Data set of crystals of space group P-3m1: mean nearest-neighbour distance and density

The table below gives mean nearest-neighbour distance and density for 8 crystals of space group P-3m1, calculated with PBE using GPAW 26.7.0. The column with the mean atomic mass was not calculated. It is simply worked out from the chemical formula.

```json
[
  {"crystal": "Ba3Zr2TiO9", "mean nearest-neighbour distance (Å)": 2.2236, "density (g/cm³)": 6.1, "mean atomic mass (u)": 52.42},
  {"crystal": "La3Al2FeO9", "mean nearest-neighbour distance (Å)": 2.0714, "density (g/cm³)": 6.4, "mean atomic mass (u)": 44.70},
  {"crystal": "KAlMo2O8", "mean nearest-neighbour distance (Å)": 1.8712, "density (g/cm³)": 3.2, "mean atomic mass (u)": 32.16},
  {"crystal": "InTl2AuCl6", "mean nearest-neighbour distance (Å)": 2.7108, "density (g/cm³)": 4.9, "mean atomic mass (u)": 93.33},
  {"crystal": "VMnSb2", "mean nearest-neighbour distance (Å)": 2.7177, "density (g/cm³)": 7.2, "mean atomic mass (u)": 87.35},
  {"crystal": "TaMo3N4", "mean nearest-neighbour distance (Å)": 2.1742, "density (g/cm³)": 10.6, "mean atomic mass (u)": 65.60},
  {"crystal": "VMnAs2", "mean nearest-neighbour distance (Å)": 2.5014, "density (g/cm³)": 6.7, "mean atomic mass (u)": 63.93},
  {"crystal": "VMnP2", "mean nearest-neighbour distance (Å)": 2.3483, "density (g/cm³)": 5.3, "mean atomic mass (u)": 41.96}
]
```

Across the table, a larger mean nearest-neighbour distance tends to go with a higher mean atomic mass. VMnP2 and TaMo3N4 go against this tendency. VMnP2 has the larger mean nearest-neighbour distance of the two (2.3483 Å against 2.1742 Å), yet its mean atomic mass (41.96 u) is lower than that of TaMo3N4 (65.60 u).

The mean nearest-neighbour distance ranges from 1.8712 Å for KAlMo2O8 to 2.7177 Å for VMnSb2. Down one group of the periodic table, with everything else unchanged, the mean nearest-neighbour distance rises step by step: VMnP2 2.3483 Å, VMnAs2 2.5014 Å, VMnSb2 2.7177 Å.